For 17 crystals that contain gallium, I computed the elastic constant C33, elastic constant C13 and bulk modulus with UPET at the PET-OMat-S level, and the results are collected in the following table.

| crystal | C33 (GPa) | C13 (GPa) | bulk modulus (GPa) |
|---|---|---|---|
| MgGa2Se4 (I-42m) | 47 | 21.56 | 35.0 |
| AlGaIn2Sb4 (I-4) | 60 | 30.55 | 40.5 |
| LiGaS2 (I-42d) | 65 | 36.59 | 44.0 |
| AlGa6Sb4As3 (R3m) | 104 | 23.83 | 49.6 |
| LuMgGa3In3 (P-4m2) | 75 | 38.03 | 52.7 |
| Ga5Sb2As2P (R3m) | 113 | 25.97 | 53.8 |
| Ga2CdSiAs4 (I-42m) | 85 | 43.53 | 58.3 |
| Al2Ga2PdGe (R3m) | 93 | 47.79 | 70.6 |
| Ga2Cu (P4/mmm) | 99 | 68.67 | 72.2 |
| GaCuAg (P3m1) | 147 | 70.95 | 91.1 |
| AlGaPt (R-3m) | 148 | 89.52 | 110.3 |
| Ga2Co (P4/mmm) | 222 | 81.87 | 111.9 |
| TaGa3 (I4/mmm) | 233 | 66.10 | 130.4 |
| Al4GaBN6 (P3m1) | 422 | 99.59 | 199.9 |
| Ga2IrRu (P4/mmm) | 333 | 140.26 | 205.9 |
| Ga2InB3N6 (P3m1) | 604 | 96.80 | 211.2 |
| Al2GaN3 (I4/mmm) | 378 | 183.31 | 250.8 |

As a tendency, the elastic constant C33 and the bulk modulus rise together: the crystals whose elastic constant C33 is higher are mostly those whose bulk modulus is higher. Compared with Ga2CdSiAs4, AlGa6Sb4As3 has a higher elastic constant C33, 104 GPa against 85 GPa. Its bulk modulus, however, is lower: 49.6 GPa for AlGa6Sb4As3 and 58.3 GPa for Ga2CdSiAs4.